**Sheets that contain bismuth: electron affinity, mean nearest-neighbour distance and minimum direct gap**

Here are calculated electron affinity, mean nearest-neighbour distance and minimum direct gap for 11 sheets that contain bismuth. The calculations were done with LDA in VASP 6.6.1.

| crystal | form | electron affinity (eV) | mean nearest-neighbour distance (Å) | minimum direct gap (eV) |
|---|---|---|---|---|
| Bi2Se3 | 2 layers | 5.39 | 2.8791 | 0.4 |
| Bi2Te2S | 2 layers | 4.85 | 2.9831 | 0.6 |
| SnBiSbTe4 | single layer | 4.53 | 3.0402 | 0.8 |
| Bi2Te3 | parallel, Te over Te | 4.62 | 3.0688 | 0.8 |
| SnBi2Te4 | single layer | 4.56 | 3.0612 | 0.9 |
| BiSb3Se6 | single layer | 5.17 | 2.7927 | 0.9 |
| BiSb3Te6 | single layer | 4.51 | 2.9952 | 0.9 |
| Bi3SbSe6 | single layer | 5.28 | 2.8306 | 1.0 |
| Bi3SbTe6 | single layer | 4.60 | 3.0264 | 1.1 |
| BiSbTeSe2 | single layer | 4.94 | 2.8507 | 1.1 |
| Bi2S3 | single layer | 5.54 | 2.7502 | 1.4 |

The largest electron affinity in the table belongs to Bi2S3 (5.54 eV), the smallest to BiSb3Te6 (4.51 eV). As a rule, the larger the mean nearest-neighbour distance, the smaller the electron affinity, although the trend is not strict. Bi2Te3 does not fit the trend. Compared with BiSb3Te6, its mean nearest-neighbour distance is larger (3.0688 Å against 2.9952 Å), while its electron affinity is larger (4.62 eV against 4.51 eV).